Calculated density of states near the Fermi level and net spin moment per atom of crystals that contain tellurium

Calculations with PBE in GPAW gave the density of states near the Fermi level and net spin moment per atom listed here for 9 crystals that contain tellurium.

```
crystal,structure,DOS within 0.2 eV of the Fermi level (states/eV per atom),net moment per atom (μB)
Fe2TeO,P2_1/m,0.692,0.21
NbVTe5,Amm2,0.521,0.29
Cd2CoTeO6,Fm-3m,0.586,0.32
CrTeC,Pmn2_1,0.342,0.73
Mn3ZnTe4,P-3m1,0.618,1.52
CaMn3Te4,P-3m1,0.517,1.62
Mn3CoTe4,P-3m1,0.783,1.64
MnCrTe2,Imm2,0.548,1.95
Mn2TeS,R3m,0.534,2.41
```

The smallest net spin moment per atom in the table belonged to Fe2TeO (0.21 μB), the largest to Mn2TeS (2.41 μB). The density of states near the Fermi level and the net spin moment per atom did not appear to be related in any clear way here. For the crystals that contain manganese, 5 in all, the mean net spin moment per atom came to 1.83 μB. The others averaged 0.39 μB. A close match in density of states near the Fermi level between NbVTe5 and CaMn3Te4, 0.521 states/eV per atom and 0.517 states/eV per atom, did not carry over to the net spin moment per atom, which was 0.29 μB and 1.62 μB.